## Calculated density of states near the Fermi level and formation energy of crystals of space group Pmm2 that contain silicon

For 12 crystals of space group Pmm2 that contain silicon, the density of states near the Fermi level and formation energy were calculated with LDA using SIESTA 5.4.2, and the results are given below. Mean atomic masses are taken from the formulas, while all other values are calculated.

```
crystal     mean atomic mass (u)  DOS within 0.2 eV of the Fermi level (states/eV per atom)  formation energy (eV/atom)
Zr2TiVSi4                     49                                                        0.5                     -0.5855
ZrTi2CoSi4                    45                                                        0.6                     -0.5501
Zr2TiWSi4                     66                                                        0.4                     -0.4801
HfTiTa2Si4                    88                                                        0.4                     -0.4194
ZrHfTa2Si4                    93                                                        0.4                     -0.3916
HfTa2NbSi4                    93                                                        0.4                     -0.3907
Ta3VSi4                       88                                                        0.4                     -0.3463
HfTiW2Si4                     88                                                        0.4                     -0.3207
ZrTiW2Si4                     77                                                        0.4                     -0.3187
TiNbW2Si4                     78                                                        0.4                     -0.3066
TiTaW2Si4                     89                                                        0.4                     -0.2927
SiSnC2                        43                                                        0.3                      0.7368
```

Of all entries, SiSnC2 has the highest formation energy, 0.7368 eV/atom, and Zr2TiVSi4 the lowest, -0.5855 eV/atom. As a tendency, density of states near the Fermi level and formation energy move in opposite directions across these crystals. Against this tendency, ZrTi2CoSi4 combines a higher density of states near the Fermi level than Zr2TiVSi4 (0.6 states/eV per atom against 0.5 states/eV per atom) with a formation energy that is higher (-0.5501 eV/atom against -0.5855 eV/atom).